Computed density of states near the Fermi level and degree of spin polarisation near the Fermi level for crystals of four elements

For 15 crystals of four elements, we calculated the density of states near the Fermi level and degree of spin polarisation near the Fermi level. The calculations used PBE and were carried out in Quantum ESPRESSO 7.5. A separate method, PBEsol, was used to relax the structures first.

\begin{tabular}{lrrr}
\hline
crystal & structure & DOS within 0.2 eV of the Fermi level (states/eV per atom) & degree of spin polarisation (\%) \\
\hline
ZrHfCrN3 & I4mm & 0.3 & 6 \\
Mn2CoPdGe2 & P-6m2 & 0.7 & 18 \\
MnGa2GeO6 & P-6m2 & 0.1 & 20 \\
AlFe4Pd2Bi & R3m & 0.6 & 39 \\
ZrVIrSi2 & I-4m2 & 0.6 & 44 \\
Ca2MgOsO6 & Fm-3m & 0.3 & 60 \\
La2AlRuO6 & Fm-3m & 0.4 & 63 \\
Sc2AlFeO6 & C2/m & 0.3 & 65 \\
AlRuBi2O6 & R-3 & 0.4 & 92 \\
HfRuPb2O6 & Fm-3m & 0.3 & 93 \\
HfRuPb2O6 & I4mm & 0.3 & 94 \\
HfRuPb2O6 & I4/m & 0.3 & 96 \\
Tl2OsBr3Cl3 & Fmm2 & 0.5 & 99 \\
Cs2NaCoF6 & Fm-3m & 0.8 & 100 \\
Ba2CoWO6 & Fm-3m & 0.5 & 100 \\
\hline
\end{tabular}

There is no clear link between the density of states near the Fermi level and the degree of spin polarisation near the Fermi level in these crystals. Split the table in two. The 3 crystals that contain lead average 94 % in degree of spin polarisation near the Fermi level, and the remaining ones average 59 %.